# Worked example: volume per atom, formation energy and maximum atomic spin moment of crystals that contain nickel

Using VASP 6.6.1 at the PBE level, we computed the volume per atom, formation energy and maximum atomic spin moment of 7 crystals that contain nickel. The table collects these results.

```
crystal              volume per atom (Å³)  formation energy (eV/atom)  max. spin moment of an atom (μB)
MnFeNi (Cm)                          11.0                        0.04                              1.92
Zn4Cr4Ni3Pt (Amm2)                   13.9                        0.04                              3.32
MnFe2Ni3Pd2 (Pmm2)                   12.8                       −0.05                              3.64
BaIn12Ni4 (Im-3)                     26.7                       −0.08                              0.00
Ta3ZnNi2 (Fd-3m)                     14.9                       −0.11                              0.00
LiNiSn4 (I4/mcm)                     21.3                       −0.17                              0.00
MgMn3Ni8Sn4 (Pm-3m)                  14.1                       −0.20                              3.54
```

Crystals with a larger maximum atomic spin moment mostly have a smaller volume per atom, although this is a tendency rather than a strict rule. The tendency does not hold for MgMn3Ni8Sn4 and MnFeNi. The maximum atomic spin moment of MgMn3Ni8Sn4 is larger, 3.54 μB against 1.92 μB, but its volume per atom, 14.1 Å³, is larger than that of MnFeNi, 11.0 Å³. Split the table into the 3 crystals that contain manganese and the rest. The mean maximum atomic spin moment is 3.03 μB in the first group and 0.83 μB in the second.